The following table gives the density of states near the Fermi level, Fermi velocity and lattice parameter a of 7 crystals of space group F-43m that contain tin, as calculated with revPBE in GPAW. The mean atomic mass given in the table was not a result of the calculations but followed directly from the chemical formula.

```
crystal,mean atomic mass (u),DOS within 0.2 eV of the Fermi level (states/eV per atom),mean Fermi velocity (×10⁵ m/s),a (Å)
LiMgPtSn,86.26,0.3,9.5,6.5375
InAuPtSn,156.40,0.5,8.6,6.9122
CuAuPtSn,143.58,0.4,8.5,6.5166
Ni2CuSn,74.91,0.6,5.9,6.0385
Ni2AuSn,108.27,0.7,5.6,6.2921
Ni2AgSn,85.99,0.6,5.5,6.2681
CoNi2Sn,73.76,1.5,2.1,5.9783
```

The lattice parameter a and the mean atomic mass tended to rise together: where the lattice parameter a was larger, the mean atomic mass was usually higher as well. A comparison of LiMgPtSn and CuAuPtSn gave a contrary result: LiMgPtSn had a larger lattice parameter a (6.5375 Å, against 6.5166 Å for CuAuPtSn), but its mean atomic mass was lower (86.26 u, against 143.58 u).